Volume per atom and density of crystals that contain hafnium

For 13 crystals that contain hafnium the calculated volume per atom and density are given below. The calculations used PET-OMAD-S and were run in UPET 0.3.1. Unlike the other columns, the mean atomic mass is taken from the formula rather than calculated.

```
crystal             volume per atom (Å³)  mean atomic mass (u)  density (g/cm³)
HfGe (zinc blende)                  27.2                 125.6            7.659
HfWSiGe (Pmmm)                      16.1                 115.8           11.907
Zr3Hf (P-6m2)                       22.3                 113.0            8.429
HfSe2 (Pca2_1)                      22.1                 112.1            8.416
HfSnSe4 (Cmmm)                      26.2                 102.2            6.475
Hf2TiN3 (Immm)                      10.7                  74.5           11.523
MgHf2CdO6 (R3)                      12.1                  59.0            8.105
HfNbAlN3 (P3m1)                     10.2                  56.7            9.259
HfTiSi4 (P2/c)                      14.8                  56.4            6.313
Zr2HfGeO8 (I-4)                     10.8                  46.8            7.204
HfTi2SiS8 (Pmmm)                    19.3                  46.6            3.998
ZrHfTi2O8 (Cmmm)                    11.4                  41.1            5.980
HfSi3O8 (P2/m)                       8.9                  32.6            6.048
```

The density is highest for HfWSiGe, with 11.907 g/cm³, and lowest for HfTi2SiS8, with 3.998 g/cm³. There is a tendency for mean atomic mass and density to go up together, with some exceptions. HfGe and Hf2TiN3 go against this tendency. HfGe has the higher mean atomic mass (125.6 u against 74.5 u), yet its density is lower (7.659 g/cm³ against 11.523 g/cm³). Density is mean atomic mass divided by volume per atom. The atoms of HfGe are heavier than those of Hf2TiN3, but they also occupy 27.2 Å³ each compared with 10.7 Å³. The larger volume per atom is therefore what makes HfGe the less dense crystal. HfSnSe4 likewise does not follow the pattern when set beside HfNbAlN3. With 102.2 u against 56.7 u, its mean atomic mass is higher, while its density is lower: 6.475 g/cm³ for HfSnSe4 and 9.259 g/cm³ for HfNbAlN3. The lower density of HfSnSe4 compared with HfNbAlN3 is explained by volume alone. Each atom of HfSnSe4 occupies 26.2 Å³ on average, against 10.2 Å³ in HfNbAlN3, and this outweighs its heavier atoms, because density is mean atomic mass over volume per atom.